**Crystals of four elements and their density and mean nearest-neighbour distance**

Below, the table shows the density and mean nearest-neighbour distance of 14 crystals of four elements, as we calculate them with PET-MAD-S 1.6+D3(BJ) in UPET. Unlike the other columns, the mean atomic mass is not a calculated result but follows from the formula.

| crystal | density (g/cm³) | mean atomic mass (u) | mean nearest-neighbour distance (Å) |
|---|---|---|---|
| Cs2MgCdBr6 (P-6m2) | 4.4 | 88 | 2.9228 |
| BaAuTeF (P4/nmm) | 8.4 | 120 | 2.7670 |
| Hg4Te2SeS (Amm2) | 7.8 | 146 | 2.6606 |
| Ga2In2Sb3As (Cm) | 5.7 | 101 | 2.5910 |
| Zr3TiSe4S4 (P3m1) | 4.6 | 64 | 2.5729 |
| ZnCd2SeS2 (Imm2) | 5.0 | 72 | 2.4125 |
| TaReMo2S8 (Pmm2) | 6.3 | 68 | 2.4051 |
| MgZnPF (P-6m2) | 3.4 | 35 | 2.2619 |
| CuSbBr2F2 (Pmn2_1) | 5.5 | 64 | 2.2598 |
| CdBiClO2 (P2_1/m) | 7.0 | 78 | 2.2422 |
| BaSrTi2O6 (Pmma) | 5.7 | 42 | 2.1197 |
| Cs2TaNbO6 (Pmm2) | 5.9 | 64 | 2.1037 |
| Al2GaInN4 (Cm) | 5.2 | 37 | 1.9228 |
| SiGeN2O (Cm) | 3.8 | 29 | 1.7023 |

Most crystals follow one pattern here: the larger the mean nearest-neighbour distance, the higher the mean atomic mass. Zr3TiSe4S4 does not follow this trend. Its mean nearest-neighbour distance is larger than that of CdBiClO2 (2.5729 Å against 2.2422 Å), but its mean atomic mass is lower (64 u against 78 u). The same happens with MgZnPF and Cs2TaNbO6. MgZnPF has the larger mean nearest-neighbour distance, at 2.2619 Å compared with 2.1037 Å for Cs2TaNbO6, but its mean atomic mass is lower, at 35 u against 64 u. At 2.9228 Å, the mean nearest-neighbour distance of Cs2MgCdBr6 is the largest mean nearest-neighbour distance in the table. The smallest mean nearest-neighbour distance belongs to SiGeN2O, with 1.7023 Å.